Below are 7 point defects in crystals that contain tantalum. For each, the change in volume per atom and distance to the site's neighbours were calculated. The calculations used PET-OMat-S in UPET.

```
crystal	crystal structure	defect	change in volume (%)	mean distance to neighbours (Å)
TaAgS3	Cmcm	8.33% P	-0.08	2.4718
Ta3AlC2	P6_3/mmc	12.5% Zn	-0.01	2.9970
Ta2O5	Cmmm	10% P	0.03	2.0531
TaWAs2	Pmm2	12.5% Nb	0.06	2.6131
TaNb	P4/nmm	6.25% Hf	0.57	2.9265
Hf5TaCN5	P3m1	P-doped, cell of 48 atoms	1.83	2.4236
LaYTa2O8	C2	Sr-doped, cell of 48 atoms	2.08	2.5725
```

For Ta3AlC2 with 12.5% Zn, the distance to the site's neighbours is 2.9970 Å. No other crystal here reaches that. At the other end stands Ta2O5 with 10% P, with 2.0531 Å. No clear trend links the distance to the site's neighbours to the change in volume per atom in these crystals.